Films with (110) faces that contain nitrogen: calculated surface energy and minimum direct gap

The table below collects the surface energy and minimum direct gap of 8 films with (110) faces that contain nitrogen, all of which were calculated at the PBEsol level with VASP.

```
crystal,crystal structure,film,surface energy (J/m²),minimum direct gap (eV)
Sc4AlN5(110),I4/m,4.9 Å,2.2,1.545
GaN(110),zinc blende,9.6 Å,1.9,1.661
TaNO(110),P2_1/c,10.5 Å,1.8,1.718
Sc3InN4(110),P4/mmm,6.8 Å,1.2,1.168
Sc2AlGaN4(110),P4/mmm,6.5 Å,1.1,0.282
YSc3InN5(110),I4mm,6.9 Å,1.1,0.840
Mg3BN3(110),P4/mmm,10.9 Å,0.8,0.724
In2PN(110),Pmc2_1,13.3 Å,0.7,0.552
```

- At one end of the range of surface energies stands Sc4AlN5(110) with 2.2 J/m², at the other In2PN(110) with 0.7 J/m².
- In most of these crystals a larger minimum direct gap is matched by a higher surface energy, although this holds as a tendency rather than a rule.
- One departure from the trend concerns TaNO(110) and Sc4AlN5(110). Although the minimum direct gap of TaNO(110) is larger, at 1.718 eV compared with 1.545 eV, its surface energy is lower, 1.8 J/m² against 2.2 J/m².
- For the 3 crystals that contain indium, the mean surface energy comes to 1.0 J/m², and for the remaining crystals to 1.6 J/m².